### Computed effective electron mass, band gap and effective hole mass of single layers that contain selenium

This table covers 6 single layers that contain selenium. Their effective electron mass, band gap and effective hole mass were obtained from calculations with LDA in SIESTA. Before these calculations, the structures had been relaxed using PBEsol.

```
crystal,electron mass (mₑ),band gap (eV),hole mass (mₑ)
SnSeS,0.32,0.82,0.4
Sb2Se3,0.13,0.78,0.6
PtSnSe2S2,0.49,0.71,0.4
ZrPtSn2Se4S4,0.39,0.55,0.4
HfSeS,0.30,0.49,0.2
HfSn3Se4S4,0.36,0.31,0.4
```

Knowing the band gap of one of these crystals gives little indication of its effective electron mass. The effective electron mass is largest for PtSnSe2S2, with 0.49 mₑ, and smallest for Sb2Se3, with 0.13 mₑ.